We run PBE calculations in FLEUR on 6 crystals that contain rhenium and collect their densities of states near the Fermi level in the table below. We take the crystal structures as relaxed beforehand with rev-vdW-DF2, and compute everything here on top of them. The mean atomic mass in the table doesn't come from the calculations. We get it straight from the formula.

\begin{tabular}{lrrr}
\hline
crystal & structure & mean atomic mass (u) & DOS within 0.2 eV of the Fermi level (states/eV per atom) \\
\hline
Re2Te2SeS & P3m1 & 123.11 & 0.9 \\
NbReS4 & P-6m2 & 67.89 & 0.7 \\
ReMoS4 & P-6m2 & 68.40 & 0.6 \\
ReMoSe4 & P-6m2 & 99.67 & 0.6 \\
PtReS4 & P2/m & 84.92 & 0.5 \\
ReWS4 & P-6m2 & 83.05 & 0.5 \\
\hline
\end{tabular}

Sorting by mean atomic mass doesn't sort the crystals by density of states near the Fermi level in any clear way.